**Poisson's ratio and minimum optical phonon frequency for crystals of two elements: calculated values**

Here we have 7 crystals of two elements. Their Poisson's ratio and minimum optical phonon frequency were computed with PBE, using VASP.

```
crystal             Poisson's ratio  min. optical phonon at Γ (cm⁻¹)
IrRu (P4/mmm)                0.2238                              149
TaAl12 (Im-3)                0.3727                              120
SiGe (NiAs type)             0.3344                              114
AlPt3 (Cu3Au type)           0.3187                               94
Ti2Al3 (R-3m)                0.2613                               88
PdAs2 (Pa-3)                 0.3138                               87
Ta3Al5 (P4/mmm)              0.2970                               85
```

Of all entries, TaAl12 has the highest Poisson's ratio, at 0.3727, and IrRu the lowest, at 0.2238. Knowing the minimum optical phonon frequency of a crystal here tells you little about its Poisson's ratio.